Here we look at 8 crystals of two elements. Their density, mean nearest-neighbour distance and density of states near the Fermi level, as listed below, are results of calculations with LDA, performed in Quantum ESPRESSO. We should point out that the mean atomic mass is simply obtained from the formula and was not calculated.

| crystal | structure | density (g/cm³) | mean atomic mass (u) | mean nearest-neighbour distance (Å) | DOS within 0.2 eV of the Fermi level (states/eV per atom) |
|---|---|---|---|---|---|
| MnZn3 | Cu3Au type | 8.54 | 62.8 | 2.584 | 0.494 |
| YPt3 | Cu3Au type | 17.08 | 168.5 | 2.851 | 0.692 |
| Pt9Re | P-6m2 | 21.89 | 194.2 | 2.708 | 1.484 |
| ScNi2 | cubic Laves | 7.08 | 54.1 | 2.516 | 0.670 |
| MnGa | P4/mmm | 8.46 | 62.3 | 2.560 | 0.499 |
| Ti3Hg | Cu3Au type | 8.72 | 86.0 | 2.851 | 1.226 |
| TiSi2 | I4/mmm | 4.23 | 34.7 | 2.592 | 0.763 |
| MgSc | CsCl type | 2.66 | 34.6 | 3.041 | 1.252 |

In this table, ranking the crystals by density and ranking them by mean atomic mass give the same sequence in every position. Of the crystals in the table, Pt9Re has the highest density, 21.89 g/cm³, and MgSc has the lowest, 2.66 g/cm³.